### Results for crystals of space group R-3: minimum optical phonon frequency, birefringence, band gap and static permittivity

This brief records the minimum optical phonon frequency, birefringence, band gap and static permittivity calculated for 6 crystals of space group R-3. All values came from r2SCAN calculations run in the unnamed plane-wave code.

```
crystal  min. optical phonon at Γ (cm⁻¹)  birefringence, extraordinary less ordinary index  band gap (eV)  static relative permittivity
MgTiO3                             226.8                                           -0.2717            4.1                         17.95
CaTiO3                             190.1                                           -0.2254            4.1                         18.09
SrTiO3                             135.0                                           -0.2006            4.1                         16.57
ZnGeO3                             132.4                                           -0.0429            3.2                         14.12
ZrZnO3                             124.5                                           -0.1447            4.5                         21.69
BaTiO3                             110.0                                           -0.1456            4.0                         16.77
```

Where the birefringence was higher, the minimum optical phonon frequency was usually lower. Against this, ZnGeO3 had a higher birefringence than BaTiO3 (-0.0429 and -0.1456), while its minimum optical phonon frequency was higher (132.4 cm⁻¹ and 110.0 cm⁻¹). Down one group of the periodic table, the minimum optical phonon frequency fell steadily: MgTiO3 226.8 cm⁻¹, CaTiO3 190.1 cm⁻¹, SrTiO3 135.0 cm⁻¹, BaTiO3 110.0 cm⁻¹. Of all entries, MgTiO3 gave the highest minimum optical phonon frequency (226.8 cm⁻¹) and BaTiO3 the lowest (110.0 cm⁻¹).